### Data for crystals of space group P4/mmm: volumes per atom

For 9 crystals of space group P4/mmm, the volumes per atom were calculated with PET-OMAD-S, using UPET. The values are given in the table below. The values of the mean atomic mass follow directly from the chemical formula and are not calculated results.

\begin{tabular}{lrr}
\hline
crystal & mean atomic mass (u) & volume per atom (Å³) \\
\hline
In5Sb4As & 113.61 & 25.297 \\
LaPbS2 & 102.56 & 25.123 \\
TeSe3 & 91.13 & 24.023 \\
YPbS2 & 90.06 & 23.042 \\
ZrZn4Sb2As2 & 82.90 & 21.742 \\
ScPbS2 & 79.07 & 21.593 \\
HfNbPb2O6 & 78.18 & 13.543 \\
Zn2CuAg & 75.54 & 13.708 \\
Al7Si & 27.12 & 15.823 \\
\hline
\end{tabular}

For most entries, a higher mean atomic mass is accompanied by a larger volume per atom. HfNbPb2O6 and Al7Si run against this tendency. Although HfNbPb2O6 has the higher mean atomic mass (78.18 u, compared with 27.12 u for Al7Si), its volume per atom of 13.543 Å³ is smaller than the 15.823 Å³ of Al7Si.

For ScPbS2 and HfNbPb2O6, the mean atomic mass is almost equal (79.07 u and 78.18 u), while the volume per atom is clearly not (21.593 Å³ and 13.543 Å³). The mean volume per atom is 23.253 Å³ among the 3 crystals that contain sulfur and 19.023 Å³ among those that do not.